# Effective electron mass and band gap of crystals that contain strontium

Below are the effective electron mass and band gap of 8 crystals that contain strontium. The values come from LDA calculations done in SIESTA 5.4.2, not from measurement. The relaxation of the structures was carried out with PBEsol, before the calculations reported here. The mean atomic mass is listed for reference and follows from the formula, not from any calculation.

| crystal | structure | electron mass (mₑ) | band gap (eV) | mean atomic mass (u) |
|---|---|---|---|---|
| SrZrAl2O6 | P4/mmm | 0.58 | 1.69 | 32.88 |
| Sr2TiPbO6 | I4/m | 0.38 | 1.60 | 52.63 |
| SrAgAs | P4_2/mmc | 0.15 | 0.30 | 90.14 |
| Sr2ZrHfO6 | I4/m | 0.65 | 3.77 | 54.09 |
| Sr2ZrHfO6 | Amm2 | 0.65 | 3.43 | 54.09 |
| SrCaHf2O6 | P4/mmm | 0.46 | 3.55 | 58.07 |
| SrHfO3 | P4mm | 0.54 | 3.59 | 62.82 |
| SrCO3 | Pnma | 1.00 | 4.27 | 29.53 |

The effective electron mass and the band gap broadly follow each other in this table: where one is larger, the other is mostly larger. Compare SrZrAl2O6 and SrCaHf2O6: SrZrAl2O6 has a larger effective electron mass, 0.58 mₑ against 0.46 mₑ, and still its band gap of 1.69 eV is smaller than the 3.55 eV of SrCaHf2O6. Comparing Sr2ZrHfO6 (Amm2) with SrHfO3 gives another case of this kind. The effective electron mass is larger for Sr2ZrHfO6 (Amm2), 0.65 mₑ against 0.54 mₑ for SrHfO3, but the band gap of Sr2ZrHfO6 (Amm2), at 3.43 eV, is smaller than the 3.59 eV found for SrHfO3. Band gaps calculated with LDA are usually smaller than measured ones.